Here we present effective hole mass and effective electron mass for 10 crystals that contain tin, all calculated with PBE in CP2K. Structural relaxation was done separately, with LDA.

```
crystal      structure  hole mass (mₑ)  electron mass (mₑ)
TaSn2BiO6         I4/m            0.47               0.351
BaSnS2          P2_1/c            0.41               0.361
Hf2GeSnO8         Immm            1.65               0.350
ZrTiSn2O6         P4mm            0.46               0.906
Li2SnBiAsS6         P3            1.11               0.401
MgCdSn2O4         P4mm            1.43               0.456
Si4SnC5            R3m            0.61               0.393
TiSnPb2O6         P4mm            0.54               0.477
Sr3Ti2SnO9       P-3m1            1.09               1.051
MgTiSnO5        Cmc2_1            1.39               1.349
```

Among these crystals, MgTiSnO5 has the largest effective electron mass (1.349 mₑ) and Hf2GeSnO8 the smallest (0.350 mₑ). The effective electron mass does not follow the effective hole mass in any obvious way here.